### Degree of spin polarisation near the Fermi level, maximum atomic spin moment, density of states near the Fermi level and Fermi velocity for a set of crystals that contain iron

This table holds calculated degree of spin polarisation near the Fermi level, maximum atomic spin moment, density of states near the Fermi level and Fermi velocity for 9 crystals that contain iron. The calculations were done in VASP at the LDA level. The crystal structures had been relaxed with PBEsol before these calculations.

```
crystal    structure  degree of spin polarisation (%)  max. spin moment of an atom (μB)  DOS within 0.2 eV of the Fermi level (states/eV per atom)  mean Fermi velocity (×10⁵ m/s)
MnFeCoNi        P2/m                             32.6                               1.7                                                       1.52                             2.2
Fe3Pt     Cu3Au type                             14.1                               2.4                                                       1.42                             2.6
Fe2CoNi         Pmm2                             54.1                               2.5                                                       1.10                             2.2
Fe2CoNi       P4/mmm                             75.6                               2.6                                                       1.28                             2.2
MnAl2Fe       P4/mmm                             50.4                               2.0                                                       0.86                             2.6
FeCo            Cmmm                             57.9                               2.5                                                       1.11                             3.0
FeNiAu2       P4/mmm                             76.5                               2.8                                                       1.49                             2.0
FeCo       CsCl type                             72.5                               2.6                                                       0.95                             2.9
Fe2NiPt         Pmm2                             24.8                               2.5                                                       0.99                             2.7
```

No crystal in the table exceeds the maximum atomic spin moment of FeNiAu2, which is 2.8 μB, and none falls below that of MnFeCoNi, which is 1.7 μB. As a rule, the maximum atomic spin moment is larger where the degree of spin polarisation near the Fermi level is higher, though the rule is not strict. One exception is MnFeCoNi. Its degree of spin polarisation near the Fermi level is higher than that of Fe3Pt (32.6 % against 14.1 %), and still its maximum atomic spin moment, at 1.7 μB, is smaller than that of Fe3Pt, at 2.4 μB. MnAl2Fe and Fe2NiPt form a further exception. Of the two, MnAl2Fe has the higher degree of spin polarisation near the Fermi level, 50.4 % versus 24.8 % for Fe2NiPt. Its maximum atomic spin moment, however, is smaller: 2.0 μB for MnAl2Fe and 2.5 μB for Fe2NiPt.